This table gives density of states near the Fermi level and Fermi velocity for 8 crystals of the Cu3Au type. The values are not measured. They were calculated with LAK, using VASP 6.6.1. The crystal structures were relaxed beforehand with a different method, PBEsol. Only the mean atomic mass does not come from the calculations. It is computed from the formula.

| crystal | mean atomic mass (u) | DOS within 0.2 eV of the Fermi level (states/eV per atom) | mean Fermi velocity (×10⁵ m/s) |
|---|---|---|---|
| InPt3 | 175.01 | 0.7 | 4.326 |
| InAg3 | 109.61 | 0.3 | 13.324 |
| ScGa3 | 63.53 | 0.4 | 7.193 |
| Zn3Au | 98.28 | 0.2 | 14.160 |
| VRh3 | 89.92 | 0.5 | 5.237 |
| Cd3Au | 133.55 | 0.3 | 14.425 |
| Cu3Au | 96.90 | 0.3 | 9.051 |
| MnNi3 | 57.75 | 0.4 | 4.977 |

As a rule of thumb for this table, the higher the density of states near the Fermi level, the lower the Fermi velocity. Not every pair of crystals follows it. The tendency does not hold for VRh3 and MnNi3. For VRh3, the density of states near the Fermi level is 0.5 states/eV per atom and the Fermi velocity is 5.237 ×10⁵ m/s. For MnNi3, they are 0.4 states/eV per atom and 4.977 ×10⁵ m/s. So VRh3 has the higher density of states near the Fermi level but the higher Fermi velocity.